Calculated lattice parameter c, Fermi velocity, density of states near the Fermi level and mean nearest-neighbour distance of crystals of the CdI2 type

The table covers 6 crystals of the CdI2 type. Each row gives lattice parameter c, Fermi velocity, density of states near the Fermi level and mean nearest-neighbour distance as calculated with revPBE, using SIESTA 5.4.2.

```
crystal,c (Å),mean Fermi velocity (×10⁵ m/s),DOS within 0.2 eV of the Fermi level (states/eV per atom),mean nearest-neighbour distance (Å)
Ta2Nb,7.343,4.732,1.31,2.99
NbMo2,6.296,5.468,0.93,2.71
NbRe2,7.085,5.054,0.84,2.73
NbW2,6.510,5.497,0.80,2.75
Ag2Au,7.257,13.061,0.28,2.96
Al2Cu,6.297,10.365,0.25,2.60
```

The lattice parameter c ranges from 6.296 Å for NbMo2 up to 7.343 Å for Ta2Nb. Crystals with a larger lattice parameter c mostly have a larger mean nearest-neighbour distance as well, though not without exception. Compare NbRe2 with NbW2. The lattice parameter c is 7.085 Å for NbRe2 and 6.510 Å for NbW2. The mean nearest-neighbour distance is 2.73 Å and 2.75 Å. So NbRe2 has the larger lattice parameter c and yet the smaller mean nearest-neighbour distance.